Table of maximum atomic spin moment and maximum gap near the Fermi level: point defects in crystals that contain oxygen

The table below lists the maximum atomic spin moment and maximum gap near the Fermi level of 15 point defects in crystals that contain oxygen. I calculated all values with LDA in VASP 6.6.1. Before these calculations, I relaxed the crystal structures with PBEsol.

| crystal | crystal structure | defect | max. spin moment of an atom (μB) | max. gap near the Fermi level (eV) |
|---|---|---|---|---|
| HfSiO4 | F-43m | Hf vacancy, cell of 23 atoms | 0.6 | 4.056 |
| SiO2 | Fddd | Sb-doped, cell of 36 atoms | 0.2 | 3.700 |
| TiSiO4 | F-43m | Si vacancy, cell of 23 atoms | 0.7 | 3.595 |
| Sc2O3 | P-3m1 | 5.56% N | 0.4 | 2.800 |
| TiO2 | Imma | Ti vacancy, +3% biaxial strain in the (100) plane, cell of 29 atoms | 0.0 | 2.618 |
| Al3InO6 | R3 | 8.33% N | 0.5 | 2.443 |
| ScAlCdO4 | R3m | Cd vacancy, cell of 27 atoms | 0.3 | 2.441 |
| SiGeN2O | P2_1 | 8.33% S | 0.3 | 1.961 |
| BaSrTi2O6 | Cm | Ti vacancy (site 2 of 2), cell of 29 atoms | 0.6 | 1.660 |
| SiGeO4 | Cmmm | 12.5% N, +1% biaxial strain in the (001) plane | 0.5 | 1.542 |
| SnO2 | P4_2/mnm | Sn vacancy, cell of 23 atoms | 0.5 | 1.285 |
| MgZnO2 | Pmn2_1 | Ag-doped, cell of 32 atoms | 0.3 | 1.283 |
| Ti2AlCuO6 | R3 | Li interstitial, cell of 41 atoms | 0.2 | 0.906 |
| ScInCdO4 | R3m | far pair of N dopants, cell of 28 atoms | 0.5 | 0.460 |
| Cr3AlCl4O4 | – | O vacancy (next to 4 Cr), sheet, cell of 23 atoms | 2.8 | 0.395 |

I looked for a connection between the maximum gap near the Fermi level and the maximum atomic spin moment but see none that is clear. Split into two groups, the table gives a mean maximum gap near the Fermi level of 2.971 eV for the 5 crystals that contain silicon and 1.629 eV for all others.